## Table of maximum shift of a host atom and defect formation energy for point defects in crystals that contain titanium

For 10 point defects in crystals that contain titanium, we calculated the maximum shift of a host atom and defect formation energy with PET-OMat-S, using UPET 0.3.1. The results are collected in the table below.

| crystal | crystal structure | defect | max. shift of a host atom (Å) | defect formation energy (eV) |
|---|---|---|---|---|
| HfTiCN | R3m | C-on-N antisite, cell of 28 atoms | 0.020 | 1.7 |
| HfTiW4 | F-43m | W-on-Hf antisite, cell of 24 atoms | 0.025 | 1.5 |
| Ti4In2CN | P-3m1 | In vacancy, cell of 31 atoms | 0.027 | 1.9 |
| Ti | hcp | H interstitial, cell of 37 atoms | 0.040 | -0.5 |
| ZrHfTiN3 | P3m1 | Zr-on-Ti antisite, cell of 24 atoms | 0.056 | 0.0 |
| TiAl6W | C2/m | Al vacancy (next to 8 Al, 2 Ti and 2 W), cell of 23 atoms | 0.103 | 1.6 |
| Ti2TaAl11Ni2 | P4mm | Ti-on-Ni antisite (next to 12 Al), cell of 32 atoms | 0.118 | 0.3 |
| ZrTi3Si8 | Amm2 | Ti-on-Si antisite (next to 4 Si, 2 Ti and 2 Zr), cell of 36 atoms | 0.135 | 0.9 |
| TiSi | Cmmm | Si-on-Ti antisite, +0.8% biaxial strain in the (010) plane, cell of 32 atoms | 0.220 | 0.2 |
| Ti4As3 | I-43d | As interstitial, cell of 29 atoms | 0.791 | 4.6 |

Of all the entries, the As interstitial in Ti4As3 reaches the largest maximum shift of a host atom (0.791 Å), while the C-on-N antisite in HfTiCN has the smallest maximum shift of a host atom (0.020 Å). Comparing the defect formation energy with the maximum shift of a host atom, no clear trend emerges across these crystals.

Each defect is neutral, and its energy is defined for atoms exchanged with the pure elements.